### The density of states near the Fermi level, density and volume per atom of crystals that contain ruthenium

Calculations with r2SCAN in VASP gave the density of states near the Fermi level, density and volume per atom of 9 crystals that contain ruthenium, which are collected in the table below. The mean atomic mass given in the table was not a result of the calculations but followed from the chemical formula.

\begin{tabular}{lrrrrr}
\hline
crystal & structure & mean atomic mass (u) & DOS within 0.2 eV of the Fermi level (states/eV per atom) & density (g/cm³) & volume per atom (Å³) \\
\hline
CoNiRuSi6 & Imm2 & 43.0 & 0.3 & 5.33 & 13.4 \\
HfNiRu2Si4 & Pm & 69.0 & 0.3 & 7.99 & 14.3 \\
TiRu & CsCl type & 74.5 & 0.2 & 8.55 & 14.5 \\
RuWO4 & Cmmm & 58.2 & 0.4 & 8.87 & 10.9 \\
ZrRu3N4 & C2/m & 56.3 & 0.5 & 9.11 & 10.3 \\
NbRu2 & I4/mmm & 98.3 & 0.8 & 10.78 & 15.1 \\
Ru2N & R-3m & 72.0 & 1.0 & 10.85 & 11.0 \\
Ru2Mo & cubic Laves & 99.4 & 1.3 & 11.19 & 14.7 \\
RuRe3 & P2\_1/m & 164.9 & 0.8 & 18.90 & 14.5 \\
\hline
\end{tabular}

The volume per atom ranged from 10.3 Å³ for ZrRu3N4 to 15.1 Å³ for NbRu2. On the whole, where the mean atomic mass was higher, the volume per atom was larger too. This tendency did not hold for RuWO4 and CoNiRuSi6. Although RuWO4 had the higher mean atomic mass (58.2 u against 43.0 u), its volume per atom of 10.9 Å³ was smaller than the 13.4 Å³ of CoNiRuSi6.